## Crystals that contain lithium: linear thermal expansion coefficient at 300 K and Poisson's ratio

Here we look at 9 crystals that contain lithium. The table shows their linear thermal expansion coefficient at 300 K and Poisson's ratio. We calculated these values with PBEsol, using VASP.

```
crystal                linear thermal expansion at 300 K (×10⁻⁶/K)  Poisson's ratio
Li3In2 (R-3m)                                                 27.3            0.215
LiAg (I4_1/amd)                                               22.6            0.328
Li4Zn3CdAs4 (P-43m)                                           16.4            0.219
Li2CuSb (P6_3/mmc)                                            16.4            0.227
LiCdBi (half-Heusler)                                         16.1            0.299
LiMgAs (half-Heusler)                                         15.3            0.196
LiNbO3 (R3c)                                                  12.0            0.258
LiCoO2 (R-3m)                                                 11.3            0.260
LiTaO3 (P6_322)                                                8.7            0.242
```

We looked for a connection between the linear thermal expansion coefficient at 300 K and the Poisson's ratio. In this table, none is clearly visible. Let us start with the linear thermal expansion coefficient at 300 K. Li3In2 has the largest linear thermal expansion coefficient at 300 K in the table, at 27.3 ×10⁻⁶/K. LiTaO3 has the smallest, at 8.7 ×10⁻⁶/K.

Some crystals contain oxygen. There are 3 of them. On average, their linear thermal expansion coefficient at 300 K is 10.7 ×10⁻⁶/K. For the others, the average is 19.0 ×10⁻⁶/K. The linear thermal expansion coefficient at 300 K hardly differs between Li4Zn3CdAs4 (16.4 ×10⁻⁶/K) and LiCdBi (16.1 ×10⁻⁶/K). The Poisson's ratio differs clearly: 0.219 for Li4Zn3CdAs4, 0.299 for LiCdBi.